Below you'll find density, minimum direct gap and minimum optical phonon frequency for 9 crystals of space group I-4. These are calculated values (LDA, run in CP2K). The values for mean atomic mass follow from the formula alone and weren't calculated.

```
crystal,density (g/cm³),minimum direct gap (eV),min. optical phonon at Γ (cm⁻¹),mean atomic mass (u)
GaNO4,3.9,5.04,159,24.6
BAsO4,3.8,5.40,214,25.0
BSbO4,4.3,3.07,184,32.8
YGaCu2S4,4.4,1.40,59,51.7
Si4Ge5Sn,4.5,1.22,101,59.4
AlGaCu2Se4,5.3,0.51,67,67.5
AlGa4As5,5.1,0.76,90,68.0
ZnAlGaSe4,4.9,1.84,82,68.3
AlGaCu2Te4,5.8,0.70,59,91.8
```

Split the table by whether the crystals contain oxygen: the 3 that do average 186 cm⁻¹ in minimum optical phonon frequency, the others 76 cm⁻¹. The density and the minimum optical phonon frequency tend to move in opposite directions here. Where the density is higher, the minimum optical phonon frequency is usually lower. One exception is AlGa4As5 compared with YGaCu2S4: the density of AlGa4As5 is higher (5.1 g/cm³ against 4.4 g/cm³), but its minimum optical phonon frequency is higher, at 90 cm⁻¹ against 59 cm⁻¹.